A table of crystals of the WC type with their volume per atom and density

For 17 crystals of the WC type, the table gives the volume per atom and density. These are calculated values, obtained with r2SCAN+rVV10 in VASP 6.6.1. The mean atomic mass is not a result of the calculations. It follows directly from the formula of each crystal.

| crystal | volume per atom (Å³) | density (g/cm³) | mean atomic mass (u) |
|---|---|---|---|
| LuZr | 25.483 | 8.67 | 133.1 |
| HfSe | 19.101 | 11.19 | 128.7 |
| InAg | 20.197 | 9.15 | 111.3 |
| TaN | 10.773 | 15.02 | 97.5 |
| MoAs | 16.073 | 8.83 | 85.4 |
| ZrSe | 19.976 | 7.07 | 85.1 |
| NiMo | 13.121 | 9.79 | 77.3 |
| TiNb | 17.727 | 6.59 | 70.4 |
| VSe | 15.339 | 7.03 | 65.0 |
| MoP | 14.347 | 7.34 | 63.5 |
| TiSe | 17.006 | 6.19 | 63.4 |
| FeNi | 11.021 | 8.63 | 57.3 |
| MoN | 10.066 | 9.07 | 55.0 |
| MoC | 10.318 | 8.69 | 54.0 |
| YN | 14.636 | 5.84 | 51.5 |
| TiO | 9.595 | 5.53 | 31.9 |
| BP | 10.329 | 3.36 | 20.9 |

The density is highest for TaN, at 15.02 g/cm³, and lowest for BP, at 3.36 g/cm³. In most of the table, the density grows with the mean atomic mass, so that a higher mean atomic mass tends to come with a higher density.

ZrSe and MoN go against the tendency. Although the mean atomic mass of ZrSe is higher (85.1 u versus 55.0 u), its density is lower than that of MoN (7.07 g/cm³ versus 9.07 g/cm³). ZrSe is less dense than MoN because its atoms take up more room, 19.976 Å³ per atom against 10.066 Å³. This more than makes up for their greater mass. If we take the 3 crystals that contain titanium, their density averages 6.10 g/cm³. For the rest of the table the average is 8.55 g/cm³. Consider the series MoN 9.07 g/cm³, MoP 7.34 g/cm³, MoAs 8.83 g/cm³. One element moves down its group, yet the density does not change in a single direction.